## Table of maximum zone-centre phonon frequency without LO shift, Young's modulus, formation energy and Debye temperature for crystals of space group F-43m

Calculations with PBEsol in VASP gave the maximum zone-centre phonon frequency without LO shift, Young's modulus, formation energy and Debye temperature of 10 crystals of space group F-43m, which are listed in the table.

| crystal | max. phonon at Γ, no LO shift (cm⁻¹) | Young's modulus (GPa) | formation energy (eV/atom) | elastic Debye temperature (K) |
|---|---|---|---|---|
| Na2AgSn | 193.5 | 42.3 | −0.1361 | 210.2 |
| ZrSiO4 | 1049.4 | 57.4 | −3.0640 | 361.3 |
| MgZnAl4Se8 | 375.7 | 81.1 | −0.8793 | 311.6 |
| MgZnAl4S8 | 435.4 | 104.4 | −1.1489 | 465.4 |
| InCu4Ag | 319.2 | 115.8 | 0.0038 | 295.7 |
| LiZrAlPd | 411.3 | 177.3 | −0.6512 | 447.7 |
| TiNi4SiO8 | 758.7 | 186.7 | −1.6475 | 562.9 |
| Mg4SiSnO8 | 778.0 | 208.7 | −2.5851 | 665.9 |
| BaSrTiSnO6 | 779.0 | 253.3 | −2.7801 | 566.4 |
| MgZnAl4O8 | 750.1 | 260.0 | −2.9183 | 782.7 |

A higher Young's modulus tended to go with a higher Debye temperature in this table. InCu4Ag and ZrSiO4 did not fit this. The Young's modulus of InCu4Ag was higher (115.8 GPa against 57.4 GPa), but its Debye temperature, 295.7 K, was lower than the 361.3 K of ZrSiO4. Of the crystals in the table, 5 contain oxygen. Their mean Young's modulus was 193.2 GPa, against 104.2 GPa for the others. MgZnAl4O8 came out with the highest Young's modulus (260.0 GPa), while Na2AgSn had the lowest (42.3 GPa).